### Computed band gaps of crystals that contain barium

For 9 crystals that contain barium, band gaps were calculated with revTPSS in VASP 6.6.1. The table sums up what came out. The crystal structures had been relaxed beforehand with r2SCAN. The mean atomic mass in the table is not a calculated result. It follows directly from the formula.

| crystal | structure | mean atomic mass (u) | band gap (eV) |
|---|---|---|---|
| Ba3ZrTi2O9 | Amm2 | 49.5 | 2.24 |
| Ba2SnPbO6 | P4/mmm | 69.7 | 0.00 |
| BaSc2HfO6 | P4/mmm | 50.2 | 1.58 |
| Ba2NbFeO6 | Fm-3m | 51.9 | 0.34 |
| BaTiO3 | R3m | 46.6 | 2.59 |
| Ba4ZnCu2HgO8 | I4/mmm | 66.9 | 0.00 |
| Ba2ZrTiO6 | P4/mmm | 51.0 | 2.36 |
| Ba3SrNb2O9 | P-3m1 | 55.3 | 3.04 |
| Ba3CaPd2O6 | C2 | 63.4 | 0.59 |

Sorting by mean atomic mass mostly sorts by band gap in reverse: crystals with a higher mean atomic mass generally show a smaller band gap. Ba3SrNb2O9 goes against this: its mean atomic mass is higher than that of Ba3ZrTi2O9 (55.3 u against 49.5 u), yet its band gap is larger (3.04 eV against 2.24 eV). If we split the table, the 3 crystals that contain titanium come to 2.40 eV on average for band gap, and the remaining ones to 0.93 eV.